Calculated band gap and maximum atomic spin moment for single layers that contain iodine

Here are band gap and maximum atomic spin moment for 9 single layers that contain iodine. Every value was calculated with PBE+D3(BJ), using GPAW.

| crystal | band gap (eV) | max. spin moment of an atom (μB) |
|---|---|---|
| MnPbI2Cl2 | 1.9 | 4.33 |
| CrI2 | 0.2 | 3.44 |
| CrI3 | 1.3 | 2.81 |
| Fe2AsI | 0.0 | 2.40 |
| NiICl | 0.2 | 1.37 |
| NiI2 | 0.3 | 1.27 |
| Ni3CuI8 | 0.0 | 1.22 |
| Ni2CuI6 | 0.0 | 1.16 |
| Ce2TeI2 | 0.0 | 0.92 |

There is a tendency for maximum atomic spin moment and band gap to rise together: where the maximum atomic spin moment is larger, the band gap is usually larger too. Fe2AsI goes against this: its maximum atomic spin moment is larger than that of NiI2 (2.40 μB against 1.27 μB), yet its band gap is smaller, 0.0 eV against 0.3 eV. For Ce2TeI2 the maximum atomic spin moment is 0.92 μB, the smallest in the set, whereas MnPbI2Cl2 reaches 4.33 μB, the largest. The 4 crystals that contain nickel have a mean maximum atomic spin moment of 1.25 μB, the others one of 2.78 μB.